### Net spin moment per atom and volume per atom of crystals that contain magnesium

We report the net spin moment per atom and volume per atom of 10 crystals that contain magnesium. The values were obtained from PBE calculations in VASP. The mean atomic mass follows from the formula alone and does not come from the calculations. The volumes from PBE are usually slightly larger than measured. Consequently, the densities are slightly underestimated.

```
crystal               net moment per atom (μB)  volume per atom (Å³)  mean atomic mass (u)
MgFeCo2 (Heusler)                         1.20                 12.26                    50
Mg3Mn2In (Fd-3m)                          1.15                 20.13                    50
MgCr2O4 (spinel)                          0.86                 10.66                    27
LaLuMg2Fe2 (Pnma)                         0.49                 21.40                    79
Mg4Co3Ni5 (P6_3/mmc)                      0.42                 13.14                    47
LaMgCr5 (Pnma)                            0.32                 17.48                    60
Mg2VMnO6 (P4/mmm)                         0.26                 10.43                    25
MgMn2Cu13Sn11 (C2)                        0.20                 18.03                    84
LaMg2Ni9 (R-3m)                           0.19                 13.65                    60
MgVAsP (P-3m1)                            0.18                 17.15                    45
```

No consistent trend connects the mean atomic mass with the net spin moment per atom in this table.